**Films that contain tellurium: electron affinity, ionisation energy and minimum direct gap**

The data cover 6 films that contain tellurium. For each one the table gives the electron affinity, ionisation energy and minimum direct gap. We calculated them with PW91, using PySCF. Structure relaxation was done with r2SCAN prior to the calculations listed here.

```
crystal           crystal structure                     film  electron affinity (eV)  ionisation energy (eV)  minimum direct gap (eV)
Pb4TeSeS2(100)                 C2/m                    7.0 Å                    4.67                     5.1                    0.543
SrSnTe2(001)                      –  13 Å, Sn at the surface                    3.85                     4.5                    0.637
BaSrTe2(001)                      –  13 Å, Ba at the surface                    2.12                     3.7                    1.545
Cd2HgTeS2(11-20)               P3m1                    4.3 Å                    3.89                     5.7                    1.795
SrCaTe2(001)                      –  13 Å, Ca at the surface                    2.39                     4.4                    2.056
SrTe(001)                         –  13 Å, Sr at the surface                    2.09                     4.1                    2.063
```

As a rule of thumb, a larger minimum direct gap comes with a smaller electron affinity in this table. Some crystals do not follow it. The trend does not hold for Cd2HgTeS2(11-20) and SrSnTe2(001). Minimum direct gap: 1.795 eV for Cd2HgTeS2(11-20), 0.637 eV for SrSnTe2(001). Electron affinity: 3.89 eV for Cd2HgTeS2(11-20), 3.85 eV for SrSnTe2(001). So Cd2HgTeS2(11-20) has the larger minimum direct gap, but its electron affinity is larger. SrTe(001) has the largest minimum direct gap in the table, 2.063 eV. Pb4TeSeS2(100) has the smallest minimum direct gap, 0.543 eV.